Listed below are the defect formation energy and density of states near the Fermi level of 9 point defects in crystals that contain tantalum. The numbers come from calculations with PBE as the method and GPAW 26.7.0 as the code.

| crystal | crystal structure | defect | defect formation energy (eV) | DOS within 0.4 eV of the Fermi level (states/eV per atom) |
|---|---|---|---|---|
| TaNbN2 | Pmm2 | Ta-on-Nb antisite, cell of 32 atoms | 0.1 | 0.084 |
| TaN | P-62m | O interstitial, cell of 37 atoms | −2.0 | 0.103 |
| Hf2TaNbC4 | P2/m | Hf-on-Nb antisite, cell of 32 atoms | −0.7 | 0.272 |
| Ta2NbC3 | I4/mmm | Nb-on-Ta antisite, cell of 30 atoms | 0.0 | 0.317 |
| Ta3NbC4 | R-3m | C vacancy (next to 3 Nb and 3 Ta), cell of 31 atoms | 0.5 | 0.350 |
| TaPt4MoSi6 | Pm | Si vacancy (site 1 of 6), cell of 23 atoms | 2.5 | 0.371 |
| TaNb2C3 | I4/mmm | C vacancy (next to 5 Nb and 1 Ta), cell of 29 atoms | 0.3 | 0.381 |
| TiTaRe2 | Heusler | Ti-on-Ta antisite, cell of 32 atoms | 0.2 | 0.577 |
| TaVC | P3m1 | C vacancy, cell of 26 atoms | 2.7 | 0.652 |

Crystals with a higher density of states near the Fermi level tend to have a higher defect formation energy as well. The Hf-on-Nb antisite in Hf2TaNbC4 and the Ta-on-Nb antisite in TaNbN2 go against this tendency: the Hf-on-Nb antisite in Hf2TaNbC4 has the higher density of states near the Fermi level (0.272 states/eV per atom against 0.084 states/eV per atom), yet its defect formation energy is lower, −0.7 eV against 0.1 eV. The density of states near the Fermi level spans from 0.084 states/eV per atom for the Ta-on-Nb antisite in TaNbN2 to 0.652 states/eV per atom for the C vacancy in TaVC.